**The elastic constant C11, mean nearest-neighbour distance and elastic constant C12 of crystals of space group R3m**

In the table below are the elastic constant C11, mean nearest-neighbour distance and elastic constant C12 of 13 crystals of space group R3m. These values were not taken from elsewhere but calculated by us with SevenNet-l3i5+D3(BJ) in SevenNet 0.13.0.

| crystal | C11 (GPa) | mean nearest-neighbour distance (Å) | C12 (GPa) |
|---|---|---|---|
| ZnCdSe2 | 74.46 | 2.506 | 41 |
| CsKSI3Br3 | 18.68 | 2.896 | 12 |
| BiSbS3 | 82.76 | 2.730 | 33 |
| MgZnSe2 | 77.64 | 2.479 | 42 |
| Zn3Cd2Te5 | 63.15 | 2.688 | 37 |
| AlAsO3 | 256.41 | 1.851 | 115 |
| InBiTeSe2 | 63.14 | 2.887 | 40 |
| Cd3Hg4Se3S4 | 73.52 | 2.582 | 45 |
| AlIn3Sb2P2 | 79.09 | 2.612 | 41 |
| Al4In4Sb4As3P | 84.21 | 2.531 | 40 |
| Cs2SnI3Cl3 | 19.84 | 2.917 | 9 |
| MgZn3HgS5 | 95.92 | 2.364 | 55 |
| InBiPCl | 52.28 | 2.878 | 26 |

As the mean nearest-neighbour distance becomes larger, the elastic constant C12 generally becomes lower, though a few crystals may depart from this pattern. The comparison between InBiTeSe2 and BiSbS3 runs the other way. Although the mean nearest-neighbour distance of InBiTeSe2 is larger, at 2.887 Å against 2.730 Å, its elastic constant C12 is higher, at 40 GPa against 33 GPa. Among these crystals, Cs2SnI3Cl3 has the largest mean nearest-neighbour distance, at 2.917 Å, while AlAsO3 has the smallest, at 1.851 Å.